## Computed density, mean nearest-neighbour distance and band gap across crystals of 5 elements

I run OFR2 calculations in VASP for 6 crystals of 5 elements, and the table shows the resulting density, mean nearest-neighbour distance and band gap.

<table>
<tr><th>crystal</th><th>density (g/cm³)</th><th>mean nearest-neighbour distance (Å)</th><th>band gap (eV)</th></tr>
<tr><td>BeCu2GeTe2Se2 (C2)</td><td>5.7</td><td>2.3635</td><td>0.0</td></tr>
<tr><td>BaSrNbAlO6 (F-43m)</td><td>6.0</td><td>2.1112</td><td>3.1</td></tr>
<tr><td>Al2GaCd3As3Se3 (Cm)</td><td>5.1</td><td>2.4773</td><td>1.1</td></tr>
<tr><td>CuAgHgSnTe4 (C2)</td><td>6.7</td><td>2.6370</td><td>0.0</td></tr>
<tr><td>Ti3Al3Co2IrRu3 (Imm2)</td><td>8.8</td><td>2.5475</td><td>0.0</td></tr>
<tr><td>Be2SiGeAs2P2 (P1)</td><td>3.8</td><td>2.2176</td><td>0.8</td></tr>
</table>

The mean nearest-neighbour distance ranges from 2.1112 Å for BaSrNbAlO6 up to 2.6370 Å for CuAgHgSnTe4. As a rule, though not a strict one, a crystal with a larger mean nearest-neighbour distance has a smaller band gap. Compare Al2GaCd3As3Se3 with BeCu2GeTe2Se2. The mean nearest-neighbour distance is 2.4773 Å for Al2GaCd3As3Se3 and 2.3635 Å for BeCu2GeTe2Se2. The band gap is 1.1 eV and 0.0 eV. So Al2GaCd3As3Se3 has the larger mean nearest-neighbour distance and yet the larger band gap.